### Table of volume per atom, lattice parameter c and density for crystals of space group P422

In this round I calculated volume per atom, lattice parameter c and density for 9 crystals of space group P422 using UPET with PET-MAD-S 1.6, and I list the values here. The mean atomic mass column is taken from the formulas and not from any of the runs.

```
crystal     volume per atom (Å³)   c (Å)  mean atomic mass (u)  density (g/cm³)
Nb8Ni2SiSn                 16.91  5.1585                  84.0             8.25
ZrHfSi2S8                  18.57  5.5099                  48.5             4.34
ZrHfGe2S8                  19.28  5.6360                  56.0             4.82
ZrHfTi2S8                  19.64  5.9738                  51.8             4.38
ZrHfTa2S8                  19.81  5.9988                  74.0             6.20
BaAl4PbTe8                 34.20  6.7306                 105.2             5.11
SrAl4PbTe8                 33.09  6.7414                 101.7             5.10
TaNbTe8                    30.35  6.8977                 129.5             7.08
WGeTe8                     32.54  7.6822                 127.7             6.52
```

On the whole, a larger volume per atom is mostly found in the crystals whose lattice parameter c is larger. The trend fails for TaNbTe8 and BaAl4PbTe8. TaNbTe8 leads in lattice parameter c, 6.8977 Å to 6.7306 Å, and yet its volume per atom of 30.35 Å³ is smaller than the 34.20 Å³ of BaAl4PbTe8.